## Films with (110) faces: calculated net spin moment per atom and density of states near the Fermi level

I ran PBEsol calculations in GPAW for 12 films with (110) faces and collected their net spin moment per atom and density of states near the Fermi level in the table below.

\begin{tabular}{lrrrr}
\hline
crystal & crystal structure & film & net moment per atom (μB) & DOS within 0.2 eV of the Fermi level (states/eV per atom) \\
\hline
MnNiSb(110) & half-Heusler & 8.2 Å & 1.331 & 0.4 \\
TiAlCuIr(110) & – & 8 Å, Ti at the surface & 0.033 & 0.6 \\
NbZn2Fe(110) & P4/mmm & 7.7 Å & 0.612 & 0.7 \\
AlCo2Cu2(110) & Imm2 & 4.1 Å & 0.591 & 0.8 \\
MnFeCoPt(110) & P4mm & 6.0 Å & 2.187 & 0.8 \\
V2MnFe(110) & P4/mmm & 6.0 Å & 0.179 & 1.0 \\
Fe(110) & bcc & 11.9 Å & 2.256 & 1.1 \\
Mn2CoNi(110) & P4/mmm & 6.1 Å & 2.011 & 1.2 \\
Fe2Ni3Ru(110) & – & 10 Å, Ru at the surface & 1.310 & 1.2 \\
CoNiPd(110) & I4mm & 9.2 Å & 0.976 & 1.2 \\
NiPd(110) & P4/mmm & 9.4 Å & 0.567 & 1.6 \\
Ni(110) & fcc & 11.0 Å & 0.655 & 1.8 \\
\hline
\end{tabular}

Within this table, the net spin moment per atom does not follow the density of states near the Fermi level in either direction. Crystals that contain nickel (6 of them) average 1.2 states/eV per atom in density of states near the Fermi level, while the remaining ones average 0.8 states/eV per atom. Of all entries, Ni(110) shows the highest density of states near the Fermi level (1.8 states/eV per atom), while MnNiSb(110) shows the lowest density of states near the Fermi level (0.4 states/eV per atom).